The table lists the density, minimum direct gap, formation energy and mean nearest-neighbour distance of 7 crystals that contain antimony, all calculated with PBEsol in VASP 6.6.1.

```
crystal	density (g/cm³)	minimum direct gap (eV)	formation energy (eV/atom)	mean nearest-neighbour distance (Å)
Sr2SbCl (P3m1)	3.6	1.23	-1.53	3.03
SrCaMg4Sb4 (P2/m)	4.1	0.77	-0.73	2.93
Al4BSb5 (Imm2)	4.5	0.37	0.06	2.52
AlGa2Sb3 (Cm)	5.1	0.22	-0.11	2.65
TaV2SbO10 (P4)	5.3	2.17	-2.25	1.76
Si2Sb2O7 (Fd-3m)	5.9	2.51	-1.97	1.91
GaB2Sb3 (Cc)	6.0	0.79	0.29	2.33
```

Formation energy and minimum direct gap roughly move against each other: where the formation energy is higher, the minimum direct gap is mostly smaller. GaB2Sb3 breaks this: its formation energy is higher than that of AlGa2Sb3, 0.29 eV/atom against -0.11 eV/atom, yet its minimum direct gap is larger, 0.79 eV against 0.22 eV. The largest minimum direct gap belongs to Si2Sb2O7, at 2.51 eV, and the smallest minimum direct gap to AlGa2Sb3, at 0.22 eV.